The data cover 9 films with (10-10) faces. Their mean nearest-neighbour distance and surface energy were computed in UPET 0.3.1 at the PET-MAD-S 1.6 level.

```
crystal,crystal structure,film,mean nearest-neighbour distance (Å),surface energy (J/m²)
GaN(10-10),wurtzite,5.5 Å,1.843,1.68
BP(10-10),wurtzite,13.8 Å,1.927,1.70
TaNbC2(10-10),R-3m,4.5 Å,2.052,3.80
Ti2NbAl3(10-10),P-3m1,3.9 Å,2.680,2.04
Pt(10-10),hcp,7.2 Å,2.739,1.39
MgTe(10-10),wurtzite,16.0 Å,2.757,0.34
BaCu(10-10),P6_3/mmc,11.7 Å,2.824,0.66
InBi(10-10),NiAs type,3.6 Å,3.045,0.38
Mg2Pb(10-10),CdI2 type,14.7 Å,3.067,0.48
```

In most cases, the crystal with the higher surface energy has the smaller mean nearest-neighbour distance. Some pairs break this pattern. TaNbC2(10-10) and GaN(10-10) form an exception. The surface energy of TaNbC2(10-10) is 3.80 J/m², against 1.68 J/m² for GaN(10-10). The mean nearest-neighbour distance of TaNbC2(10-10) is 2.052 Å, which is larger than the 1.843 Å of GaN(10-10). Among these crystals, the mean nearest-neighbour distance is largest for Mg2Pb(10-10) (3.067 Å). It is smallest for GaN(10-10) (1.843 Å).